# Calculated volume per atom, density and formation energy for crystals that contain niobium

Below are 16 crystals that contain niobium. For each, the volume per atom, density and formation energy were calculated with LDA, using GPAW 26.7.0.

```
crystal,volume per atom (Å³),density (g/cm³),formation energy (eV/atom)
TaNbRuW (F-43m),15.46,15.000,-0.11
Zr3Nb3Hg2 (R32),18.90,10.471,-0.12
Nb3Sn (Pm-3n),17.68,9.332,-0.22
NbCo2 (cubic Laves),11.94,9.773,-0.25
Ti4TaNb2Al9 (Pmmm),15.53,5.352,-0.35
NbBiSe4 (P-6m2),23.19,7.372,-0.36
NbIrS (Pmn2_1),17.38,10.103,-0.53
NbAs (I4_1md),16.80,8.292,-0.77
TiTaNbC3 (P3m1),10.42,9.504,-0.79
LuNbSe4 (P-6m2),22.43,7.204,-0.93
NbMoSe2S2 (P3m1),18.66,6.094,-0.99
LiNbO2 (P6_3/mmc),9.14,5.989,-2.77
NaNbO3 (R3c),11.44,4.760,-2.87
NbAlO4 (P-4m2),9.42,5.401,-3.07
NbAlO4 (Cmmm),10.02,5.082,-3.17
La3NbO7 (Cmcm),14.22,6.597,-3.65
```

The formation energy and the density tend to rise together. Where the formation energy is higher, the density is mostly higher too. Ti4TaNb2Al9 is an exception. Its formation energy is higher than that of LuNbSe4 (-0.35 eV/atom against -0.93 eV/atom). Yet its density, 5.352 g/cm³, is lower than that of LuNbSe4, 7.204 g/cm³. Consider the 5 crystals that contain oxygen. Their mean formation energy is -3.11 eV/atom. The remaining crystals average -0.49 eV/atom. The formation energy reaches its maximum for TaNbRuW and its minimum for La3NbO7. The two values are -0.11 eV/atom and -3.65 eV/atom.